**Table of formation energy, volume per atom and density of states near the Fermi level for crystals of space group Cmmm**

Listed are 19 crystals of space group Cmmm. For each, formation energy, volume per atom and density of states near the Fermi level were calculated with PBEsol, using VASP.

```
crystal	formation energy (eV/atom)	volume per atom (Å³)	DOS within 0.2 eV of the Fermi level (states/eV per atom)
Mg2TiB6	-0.4222	9.0	0.217
MnFe2Ni5	-0.0245	10.8	0.903
NiCu	0.0619	10.9	0.945
Fe3Co2Ni	0.0176	10.9	0.937
Mo2Si2CN	0.3399	11.6	0.553
Hf4C3N	-1.3210	12.0	0.166
Al3Ni2Cu	-0.5423	12.1	0.269
Mn3Zn4Cu	0.0588	12.7	0.669
Y3HfN4	-1.9480	13.4	0.139
Al4CuRu	-0.3516	13.9	0.321
PdPt3	-0.0268	14.9	1.810
Ti2AlGa	-0.4694	15.4	0.825
BaPd3O4	-0.9124	15.7	0.716
ZrGe2O	-0.8693	16.4	0.301
ZrSi	-0.6422	17.5	0.468
FeIr2Sn3	-0.1281	18.9	0.861
Cd3PbS4	-0.5230	21.1	0.095
NaLiTa2Se6	-0.6829	22.8	0.228
MoPbS4	-0.1715	23.3	0.540
```

Density of states near the Fermi level ranges from 0.095 states/eV per atom for Cd3PbS4 to 1.810 states/eV per atom for PdPt3. A higher density of states near the Fermi level mostly goes with a higher formation energy. One exception: density of states near the Fermi level is 0.716 states/eV per atom for BaPd3O4 and 0.217 states/eV per atom for Mg2TiB6, while formation energy is -0.9124 eV/atom for BaPd3O4 and -0.4222 eV/atom for Mg2TiB6, so the formation energy of BaPd3O4 is lower despite its higher density of states near the Fermi level. Mean density of states near the Fermi level: 0.900 states/eV per atom for the 3 crystals that contain iron, 0.516 states/eV per atom for the rest.